## Computed minimum direct gap, electron affinity and ionisation energy for a set of films with (11-20) faces

Below are 17 films with (11-20) faces. For each one, GPAW calculations at the PBEsol level give the minimum direct gap, electron affinity and ionisation energy shown. The structures come from an earlier relaxation with LDA, not with the method used here.

```json
[
  {"crystal": "ZnCdO2(11-20)", "crystal structure": "R3m", "film": "5.0 Å", "minimum direct gap (eV)": 1.07, "electron affinity (eV)": 4.6, "ionisation energy (eV)": 5.634},
  {"crystal": "GaInN2(11-20)", "crystal structure": "P3m1", "film": "6.6 Å", "minimum direct gap (eV)": 1.02, "electron affinity (eV)": 4.5, "ionisation energy (eV)": 5.508},
  {"crystal": "Na2YTlF8(11-20)", "crystal structure": "–", "film": "8 Å, Tl at the surface", "minimum direct gap (eV)": 3.69, "electron affinity (eV)": 4.2, "ionisation energy (eV)": 7.753},
  {"crystal": "BiSb(11-20)", "crystal structure": "R3m", "film": "6.6 Å", "minimum direct gap (eV)": 0.30, "electron affinity (eV)": 4.1, "ionisation energy (eV)": 4.371},
  {"crystal": "Cd2TeSe(11-20)", "crystal structure": "P3m1", "film": "8.8 Å", "minimum direct gap (eV)": 1.57, "electron affinity (eV)": 4.0, "ionisation energy (eV)": 5.557},
  {"crystal": "Cd2TeS(11-20)", "crystal structure": "P3m1", "film": "8.6 Å", "minimum direct gap (eV)": 1.58, "electron affinity (eV)": 4.0, "ionisation energy (eV)": 5.563},
  {"crystal": "Al2AsP(11-20)", "crystal structure": "P3m1", "film": "7.8 Å", "minimum direct gap (eV)": 1.73, "electron affinity (eV)": 4.0, "ionisation energy (eV)": 5.700},
  {"crystal": "AlInSbP(11-20)", "crystal structure": "R3m", "film": "8.4 Å", "minimum direct gap (eV)": 1.10, "electron affinity (eV)": 3.9, "ionisation energy (eV)": 4.863},
  {"crystal": "Ga2SbP(11-20)", "crystal structure": "R3m", "film": "8.1 Å", "minimum direct gap (eV)": 1.29, "electron affinity (eV)": 3.9, "ionisation energy (eV)": 4.802},
  {"crystal": "InCuPI(11-20)", "crystal structure": "R3m", "film": "10.3 Å", "minimum direct gap (eV)": 0.89, "electron affinity (eV)": 3.8, "ionisation energy (eV)": 4.715},
  {"crystal": "CsICl2(11-20)", "crystal structure": "R-3m", "film": "12.0 Å", "minimum direct gap (eV)": 2.33, "electron affinity (eV)": 3.6, "ionisation energy (eV)": 5.723},
  {"crystal": "LiZnSb(11-20)", "crystal structure": "P6_3mc", "film": "8.7 Å", "minimum direct gap (eV)": 0.90, "electron affinity (eV)": 3.4, "ionisation energy (eV)": 4.025},
  {"crystal": "CdPbTeSe(11-20)", "crystal structure": "R3m", "film": "6.4 Å", "minimum direct gap (eV)": 1.83, "electron affinity (eV)": 3.2, "ionisation energy (eV)": 4.864},
  {"crystal": "LiGaO2(11-20)", "crystal structure": "R-3m", "film": "8.7 Å", "minimum direct gap (eV)": 2.78, "electron affinity (eV)": 3.2, "ionisation energy (eV)": 5.911},
  {"crystal": "Na2YSbF8(11-20)", "crystal structure": "–", "film": "8 Å, Sb at the surface", "minimum direct gap (eV)": 4.75, "electron affinity (eV)": 1.7, "ionisation energy (eV)": 6.477},
  {"crystal": "Na2YScF8(11-20)", "crystal structure": "–", "film": "8 Å, Sc at the surface", "minimum direct gap (eV)": 6.55, "electron affinity (eV)": 1.6, "ionisation energy (eV)": 8.155},
  {"crystal": "NaYF4(11-20)", "crystal structure": "–", "film": "8 Å, Y at the surface", "minimum direct gap (eV)": 6.16, "electron affinity (eV)": 1.2, "ionisation energy (eV)": 7.382}
]
```

The ionisation energy ranges from 4.025 eV for LiZnSb(11-20) up to 8.155 eV for Na2YScF8(11-20). In general, a higher ionisation energy goes with a larger minimum direct gap in this table. ZnCdO2(11-20) and CdPbTeSe(11-20) go against the tendency. The ionisation energy of ZnCdO2(11-20) is higher (5.634 eV, compared with 4.864 eV), and still its minimum direct gap is smaller: 1.07 eV compared with 1.83 eV.